The mean nearest-neighbour distance and surface energy of 12 films with (100) faces that contain palladium were calculated with PBEsol by means of VASP. The values are reported in the table below.

| crystal | crystal structure | film | mean nearest-neighbour distance (Å) | surface energy (J/m²) |
|---|---|---|---|---|
| NaPd3(100) | I4/mmm | 3.9 Å | 2.63 | 0.8 |
| Ag2PdSn(100) | Pmmn | 4.7 Å | 2.70 | 0.9 |
| CaPd2P2(100) | I4/mmm | 4.1 Å | 2.38 | 1.0 |
| NiPdSn2(100) | Pmn2_1 | 3.9 Å | 2.51 | 1.2 |
| NiPdGe2(100) | Pmn2_1 | 3.5 Å | 2.44 | 1.3 |
| CaPd2Si2(100) | I4/mmm | 6.2 Å | 2.52 | 1.3 |
| Au3Pd(100) | I4/mmm | 8.1 Å | 2.80 | 1.4 |
| TiPdSi2(100) | Pmn2_1 | 5.9 Å | 2.49 | 1.4 |
| EuPd2Si2(100) | I4/mmm | 4.2 Å | 2.50 | 1.4 |
| Ag2Pd(100) | C2/m | 4.2 Å | 2.71 | 1.6 |
| PdIrGe(100) | P4/nmm | 3.8 Å | 2.50 | 1.7 |
| NiPdGe(100) | P4/nmm | 3.6 Å | 2.41 | 1.7 |

A mean surface energy of 1.6 J/m² is obtained for the 3 crystals that contain germanium, as compared with 1.2 J/m² for the others. No clear relation between the surface energy and the mean nearest-neighbour distance can be discerned in this table.